The following values are calculated, not measured: ionisation energy, mean nearest-neighbour distance and minimum direct gap for 10 films that contain bismuth, obtained with r2SCAN in the unnamed plane-wave code.

| crystal | crystal structure | film | ionisation energy (eV) | mean nearest-neighbour distance (Å) | minimum direct gap (eV) |
|---|---|---|---|---|---|
| BiAsSe(110) | Pnma | 7.0 Å | 4.82 | 2.595 | 0.5 |
| BaSrBiCl(110) | P4/mmm | 13.2 Å | 3.35 | 3.275 | 0.7 |
| Li2NbBiO6(11-20) | R-3 | 7.9 Å | 7.36 | 1.933 | 1.6 |
| AlInBiAs(11-20) | R3m | 15.6 Å | 4.73 | 2.568 | 0.6 |
| BiVO4(100) | I4_1/amd | 3.7 Å | 7.72 | 1.794 | 3.7 |
| NaBiO3(11-20) | R-3 | 5.6 Å | 6.90 | 2.083 | 1.4 |
| InBiO3(11-20) | R3c | 8.8 Å | 6.17 | 2.113 | 2.7 |
| Bi2TeO2(101) | I4/mmm | 7.6 Å | 4.33 | 2.337 | 1.6 |
| AlBiO3(11-20) | R-3 | 5.0 Å | 6.07 | 1.892 | 3.3 |
| NbBiO4(110) | Cmc2_1 | 11.3 Å | 6.71 | 1.976 | 3.2 |

BiVO4(100) shows the smallest mean nearest-neighbour distance (1.794 Å), and BaSrBiCl(110) the largest (3.275 Å). On the whole, the minimum direct gap runs against the mean nearest-neighbour distance: where the mean nearest-neighbour distance is larger, the minimum direct gap is usually smaller. An exception is InBiO3(11-20): its mean nearest-neighbour distance (2.113 Å) is larger than that of Li2NbBiO6(11-20) (1.933 Å), yet its minimum direct gap (2.7 eV) is larger than that of Li2NbBiO6(11-20) (1.6 eV). NaBiO3(11-20) and InBiO3(11-20) are practically equal in mean nearest-neighbour distance (2.083 Å, 2.113 Å) yet differ clearly in minimum direct gap (1.4 eV, 2.7 eV).